# Results for point defects in crystals that contain carbon: maximum atomic spin moment and maximum gap near the Fermi level

Calculations with PBE, carried out in GPAW, gave the maximum atomic spin moment and maximum gap near the Fermi level of 11 point defects in crystals that contain carbon shown in the table.

```
crystal      crystal structure                                                                 defect  max. spin moment of an atom (μB)  max. gap near the Fermi level (eV)
MnCO3                     R-3c                                             Cu-doped, cell of 40 atoms                             4.384                               1.940
CoCO3                     R-3c                                             Ni-doped, cell of 40 atoms                             2.527                               0.483
NiCO3                     R-3c                                           Ni vacancy, cell of 29 atoms                             1.619                               0.825
Cs2CdFeC6N6              Fm-3m                                      C-on-N antisite, cell of 32 atoms                             0.632                               3.342
GeC                zinc blende                                       C interstitial, cell of 55 atoms                             0.235                               0.751
SiC7                     P-42m  Si vacancy, +0.8% biaxial strain in the (001) plane, cell of 31 atoms                             0.173                               0.679
SiSnC2                    P3m1                                                               11.1% Bi                             0.159                               0.681
Ca2SiCO6                   R32                                                                 25% Na                             0.127                               3.765
NaLiC2                    Imm2                                             Be-doped, cell of 32 atoms                             0.066                               2.404
Y2CBrN3                   Cmmm                                                                8.33% O                             0.060                               1.462
LiC                       Immm    Al-doped, −1.5% biaxial strain in the (100) plane, cell of 32 atoms                             0.058                               1.049
```

With 3.765 eV, Ca2SiCO6 with 25% Na showed the largest maximum gap near the Fermi level of all entries. At the other end, the maximum gap near the Fermi level of Ni-doped CoCO3 was 0.483 eV. In this set of crystals, the maximum gap near the Fermi level varied without any apparent dependence on the maximum atomic spin moment.